The table below holds 9 crystals of space group P3m1 that contain sulfur. Its columns give the density, lattice parameter a and minimum direct gap. The values come from calculations with PBEsol+D3 in GPAW 26.7.0.

| crystal | density (g/cm³) | a (Å) | minimum direct gap (eV) |
|---|---|---|---|
| Ga4Se3S | 4.9 | 3.7022 | 0.94 |
| SnSeS | 5.5 | 3.7205 | 1.17 |
| MgZn2S3 | 3.5 | 3.8172 | 2.33 |
| In4Se3S | 5.5 | 3.9356 | 0.47 |
| GaIn5Se5S | 5.6 | 3.9147 | 0.28 |
| Al4Se3S | 3.4 | 3.6671 | 2.15 |
| Ga4SeS3 | 4.3 | 3.6162 | 1.34 |
| CdZnS2 | 4.7 | 3.8979 | 1.39 |
| Zn2TeS | 5.3 | 3.9927 | 0.29 |

The highest density in the table is that of GaIn5Se5S. The lowest is that of Al4Se3S. Look at the minimum direct gap and the density side by side. Where the minimum direct gap is larger, the density is mostly lower. SnSeS and Zn2TeS do not fit the tendency. SnSeS has a larger minimum direct gap (1.17 eV, against 0.29 eV for Zn2TeS). Its density is higher all the same (5.5 g/cm³, against 5.3 g/cm³). In Al4Se3S 3.4 g/cm³, Ga4Se3S 4.9 g/cm³, In4Se3S 5.5 g/cm³, one element moves down its group. At each step the density increases.